The table below holds the elastic constant C12, formation energy and elastic constant C13 for 20 crystals of space group R3m. All values are computed with MACE-MPA-0 in MACE 0.3.16.

```
crystal,C12 (GPa),formation energy (eV/atom),C13 (GPa)
V2MnCoP2,186,-0.4607,178
Co3NiRu3,157,0.1698,114
Zr4N3,107,-1.4938,113
MoSiC2,77,0.1436,113
Sc2Hf3PC4,104,-0.8930,112
GaInO3,138,-1.4574,104
Ti5AlRuC3,119,-0.7216,95
Y2Sc2AlN5,119,-1.6062,85
Zr2AuRhSn2,87,-0.6748,79
AlCu2Ag,80,0.0255,66
ZnRuAs2,53,0.0939,66
Al3GaIn3P7,55,-0.3939,47
Si3Ge5C2,59,0.4116,46
Ga4InP5,50,-0.3685,45
YSc2Al2Sb5,30,-0.4955,44
AgSnTeSe,36,-0.2402,37
MgBe3Te2S2,43,-0.7164,32
Hf4SeS7,22,-1.5416,21
LiInS2,52,-0.8634,17
Cs4ZnAsP,7,-0.3942,6
```

The formation energy ranges from -1.6062 eV/atom for Y2Sc2AlN5 up to 0.4116 eV/atom for Si3Ge5C2. I could not find a clear link between the elastic constant C12 and the formation energy in these data.